Maximum zone-centre phonon frequency without LO shift, longitudinal speed of sound and Poisson's ratio for a set of crystals of four elements

This entry collects calculated values of the maximum zone-centre phonon frequency without LO shift, longitudinal speed of sound and Poisson's ratio for 6 crystals of four elements. All calculations were carried out in UPET 0.3.1 at the PET-OMAD-S level.

```
crystal,"max. phonon at Γ, no LO shift (cm⁻¹)",longitudinal speed of sound (km/s),Poisson's ratio
B3SbAsP (Imm2),711,7.1,0.21
Al2In3SbN4 (Cm),673,5.5,0.31
Al2BAsP2 (I-4m2),629,7.2,0.28
Zr3Hf2C2N3 (Immm),602,6.7,0.23
Cd2SnPb2S5 (R3m),238,3.8,0.32
SrCuPdGe2 (I-4m2),214,4.2,0.30
```

Crystals with a higher longitudinal speed of sound tend, on the whole, to have a lower Poisson's ratio. The tendency does not hold for Al2In3SbN4 and SrCuPdGe2. With a longitudinal speed of sound of 5.5 km/s, Al2In3SbN4 exceeds SrCuPdGe2 (4.2 km/s) in this respect, but its Poisson's ratio of 0.31 is higher than that of SrCuPdGe2, which is 0.30. The longitudinal speed of sound hardly distinguishes B3SbAsP (7.1 km/s) from Al2BAsP2 (7.2 km/s), whereas the Poisson's ratio does, being 0.21 for the former and 0.28 for the latter.